### Calculated maximum atomic spin moment, density of states near the Fermi level and Fermi velocity of crystals of space group P4/mmm

Below are the maximum atomic spin moment, density of states near the Fermi level and Fermi velocity of 11 crystals of space group P4/mmm. None of these numbers comes from experiment. They were all calculated in VASP at the r2SCAN level. A note on structures. These were relaxed with PBEsol before the calculations here.

| crystal | max. spin moment of an atom (μB) | DOS within 0.2 eV of the Fermi level (states/eV per atom) | mean Fermi velocity (×10⁵ m/s) |
|---|---|---|---|
| CoPd3 | 2.28 | 0.82 | 3.7 |
| Fe2PdPt | 3.19 | 0.57 | 4.7 |
| ZnCr2Ni | 3.18 | 1.05 | 2.6 |
| Al2CoNi | 0.97 | 0.55 | 3.6 |
| CoNiO2 | 2.55 | 0.37 | 1.9 |
| LaMnGa2 | 3.73 | 0.45 | 4.5 |
| LiGdAg2 | 7.02 | 0.53 | 5.9 |
| MnAl | 2.65 | 0.48 | 5.0 |
| VCrN2 | 2.65 | 0.86 | 2.7 |
| MnPt | 4.02 | 0.26 | 9.4 |
| Zn2CrFe | 3.20 | 0.42 | 4.4 |

Start with the extremes. LiGdAg2 has the largest maximum atomic spin moment in the table, at 7.02 μB. Al2CoNi has the smallest, at 0.97 μB. The Fermi velocity and the maximum atomic spin moment tend to rise together in this table. A crystal with a higher Fermi velocity will most often have a larger maximum atomic spin moment. A few may break the pattern. The trend does not hold for every pair. Compare CoPd3 with ZnCr2Ni. The Fermi velocity of CoPd3 is 3.7 ×10⁵ m/s, that of ZnCr2Ni is 2.6 ×10⁵ m/s. But the maximum atomic spin moment of CoPd3 is smaller, at 2.28 μB against 3.18 μB. Another exception is MnAl compared with Zn2CrFe. The Fermi velocity of MnAl is higher (5.0 ×10⁵ m/s vs. 4.4 ×10⁵ m/s). Its maximum atomic spin moment, however, is smaller (2.65 μB vs. 3.20 μB). Now group the crystals. Take the 3 that contain cobalt. Their maximum atomic spin moment averages 1.93 μB. For the rest, the average is 3.71 μB.